With WC in GPAW, the density, mean nearest-neighbour distance and band gap were calculated for 10 crystals that contain arsenic. The table collects the results. Usually, WC underestimates band gaps relative to measured ones. Calculations of this kind do not show whether all of these crystals can be made. Some of them exist only on paper.

```
crystal            density (g/cm³)  mean nearest-neighbour distance (Å)  band gap (eV)
BaRh2As2 (I4/mmm)             7.80                                2.638            0.0
GaIn3SbAs3 (Pm)               5.60                                2.584            0.0
GaInSbAs (Pmm2)               5.58                                2.583            0.0
Ga4Sb3As (P-43m)              5.50                                2.560            0.0
ScAlAs2 (P4/mmm)              4.75                                2.663            0.0
Ga2AsP (R3m)                  4.68                                2.397            0.8
Al2SbAs (P-4m2)               4.02                                2.532            0.6
SrMg2As2 (P-3m1)              3.85                                2.772            1.3
Al4Sb2AsP (I-4)               3.78                                2.467            1.1
Al4As3P (I-42m)               3.39                                2.411            1.2
```

A higher density usually comes with a smaller band gap in this table, with some exceptions. One exception is Ga2AsP: its density is higher than that of Al2SbAs (4.68 g/cm³ against 4.02 g/cm³), yet its band gap is larger, at 0.8 eV against 0.6 eV. For ScAlAs2 the density is 4.75 g/cm³, for Ga2AsP it is 4.68 g/cm³, almost the same. The band gap differs clearly, with 0.0 eV for ScAlAs2 and 0.8 eV for Ga2AsP. Averaged over the 3 crystals that contain phosphorus, the band gap is 1.0 eV, against 0.3 eV for the rest.